Computed density of states near the Fermi level, lattice parameter a, density and formation energy for crystals of space group Pm-3

The table lists the calculated density of states near the Fermi level, lattice parameter a, density and formation energy of 12 crystals of space group Pm-3, obtained at the PBEsol level with GPAW.

```json
[
  {"crystal": "Zr6ZnCo", "DOS within 0.2 eV of the Fermi level (states/eV per atom)": 1.4, "a (Å)": 5.35, "density (g/cm³)": 7.27, "formation energy (eV/atom)": -0.056},
  {"crystal": "Nb6AlAs", "DOS within 0.2 eV of the Fermi level (states/eV per atom)": 1.2, "a (Å)": 5.11, "density (g/cm³)": 8.21, "formation energy (eV/atom)": -0.309},
  {"crystal": "Zr6ZnPd", "DOS within 0.2 eV of the Fermi level (states/eV per atom)": 1.3, "a (Å)": 5.41, "density (g/cm³)": 7.54, "formation energy (eV/atom)": -0.238},
  {"crystal": "Zr6ZnNi", "DOS within 0.2 eV of the Fermi level (states/eV per atom)": 1.3, "a (Å)": 5.36, "density (g/cm³)": 7.22, "formation energy (eV/atom)": -0.111},
  {"crystal": "Nb6InTl", "DOS within 0.2 eV of the Fermi level (states/eV per atom)": 1.5, "a (Å)": 5.26, "density (g/cm³)": 9.99, "formation energy (eV/atom)": 0.047},
  {"crystal": "Nb6InCd", "DOS within 0.2 eV of the Fermi level (states/eV per atom)": 1.5, "a (Å)": 5.24, "density (g/cm³)": 9.06, "formation energy (eV/atom)": 0.068},
  {"crystal": "Ti6ZnNi", "DOS within 0.2 eV of the Fermi level (states/eV per atom)": 1.3, "a (Å)": 4.93, "density (g/cm³)": 5.71, "formation energy (eV/atom)": -0.170},
  {"crystal": "Ti6AgIr", "DOS within 0.2 eV of the Fermi level (states/eV per atom)": 1.3, "a (Å)": 5.01, "density (g/cm³)": 7.77, "formation energy (eV/atom)": -0.294},
  {"crystal": "Nb6AlPb", "DOS within 0.2 eV of the Fermi level (states/eV per atom)": 1.4, "a (Å)": 5.22, "density (g/cm³)": 9.23, "formation energy (eV/atom)": -0.067},
  {"crystal": "V6NiSi", "DOS within 0.2 eV of the Fermi level (states/eV per atom)": 1.7, "a (Å)": 4.64, "density (g/cm³)": 6.51, "formation energy (eV/atom)": -0.310},
  {"crystal": "Zr6ZnPt", "DOS within 0.2 eV of the Fermi level (states/eV per atom)": 1.3, "a (Å)": 5.40, "density (g/cm³)": 8.53, "formation energy (eV/atom)": -0.360},
  {"crystal": "W7Mo", "DOS within 0.2 eV of the Fermi level (states/eV per atom)": 0.3, "a (Å)": 5.03, "density (g/cm³)": 18.07, "formation energy (eV/atom)": 0.096}
]
```

- At one end of the range was Zr6ZnPd, with a lattice parameter a of 5.41 Å. At the other was V6NiSi, with 4.64 Å.
- There was no obvious pattern connecting the lattice parameter a to the density in this set.
- The series Zr6ZnNi 5.36 Å, Zr6ZnPd 5.41 Å, Zr6ZnPt 5.40 Å replaced one element by the next one down its group, but the lattice parameter a did not change in one direction only.
- Averaged over the 4 crystals that contain zirconium, the lattice parameter a came to 5.38 Å. For the others it was 5.05 Å.